Each of the 12 films that contain aluminium in the table was calculated with PBEsol in VASP 6.6.1, and the columns give the mean nearest-neighbour distance and band gap that came out.

| crystal | crystal structure | film | mean nearest-neighbour distance (Å) | band gap (eV) |
|---|---|---|---|---|
| AlGaPN(11-20) | P3m1 | 6.9 Å | 1.9798 | 1.5 |
| Sc2AlIn3N6(010) | C2/m | 9.6 Å | 2.1226 | 0.4 |
| Al2Ga2P3Cl3(100) | C2 | 15.4 Å | 2.3491 | 1.2 |
| AlGaAsP(11-20) | P3m1 | 5.9 Å | 2.3693 | 0.9 |
| AlCuAg(11-20) | P3m1 | 5.6 Å | 2.4953 | 0.0 |
| Al4Co(001) | I4/m | 3.8 Å | 2.5014 | 0.0 |
| Al4GaCo(001) | – | 13 Å, Ga at the surface | 2.5386 | 0.0 |
| Al3CuRu(110) | I4mm | 6.6 Å | 2.5412 | 0.0 |
| Al3Cu2Ir(010) | Cmmm | 6.3 Å | 2.5744 | 0.0 |
| AlGaAu(110) | P4mm | 8.6 Å | 2.6020 | 0.0 |
| Al3Cu2Ag(100) | C2 | 4.5 Å | 2.6079 | 0.0 |
| AlAg3(100) | Pmmn | 6.9 Å | 2.8005 | 0.0 |

The mean nearest-neighbour distance and the band gap broadly run against each other here. Where the mean nearest-neighbour distance is larger, the band gap is mostly smaller. An example that breaks the trend is Al2Ga2P3Cl3(100), which has a larger mean nearest-neighbour distance than Sc2AlIn3N6(010) (2.3491 Å and 2.1226 Å) but a band gap that is larger (1.2 eV and 0.4 eV). The largest mean nearest-neighbour distance belongs to AlAg3(100) (2.8005 Å), the smallest mean nearest-neighbour distance to AlGaPN(11-20) (1.9798 Å).